**Crystals of space group I4/mmm that contain nitrogen, calculated density, maximum zone-centre phonon frequency without LO shift and minimum optical phonon frequency**

For 13 crystals of space group I4/mmm that contain nitrogen, UPET calculations at the PET-MAD-S 1.6 level give the density, maximum zone-centre phonon frequency without LO shift and minimum optical phonon frequency shown below.

\begin{tabular}{lrrr}
\hline
crystal & density (g/cm³) & max. phonon at Γ, no LO shift (cm⁻¹) & min. optical phonon at Γ (cm⁻¹) \\
\hline
Sc2InN3 & 5.8 & 581 & 145.64 \\
Ti2MoN3 & 6.7 & 572 & -151.65 \\
Sc2AlN3 & 4.2 & 731 & 82.84 \\
Hf4TiN5 & 12.2 & 613 & 70.03 \\
Sc2BN3 & 3.7 & 1083 & -445.72 \\
Y2Sc3N5 & 5.0 & 638 & 119.75 \\
ZrNb2CN2 & 7.6 & 617 & 133.66 \\
Sc2GaN3 & 5.2 & 659 & 46.91 \\
SrN2 & 4.2 & 1515 & 231.34 \\
Ti4CN2 & 5.0 & 704 & 233.87 \\
ZrNb3N4 & 7.9 & 513 & -234.87 \\
Hf4WN5 & 14.2 & 575 & -125.86 \\
ZrTi2N3 & 6.0 & 565 & 160.80 \\
\hline
\end{tabular}

As maximum zone-centre phonon frequency without LO shift rises, density mostly falls. Against this tendency, the maximum zone-centre phonon frequency without LO shift of Hf4TiN5 exceeds that of ZrTi2N3 (613 cm⁻¹ against 565 cm⁻¹), while its density is higher: 12.2 g/cm³ against 6.0 g/cm³. Another exception: ZrNb2CN2 has a higher maximum zone-centre phonon frequency without LO shift than Sc2InN3 (617 cm⁻¹ against 581 cm⁻¹) and still a higher density (7.6 g/cm³ against 5.8 g/cm³).

Imaginary frequencies are listed as negative values. Where one appears, the structure is not stable in this form.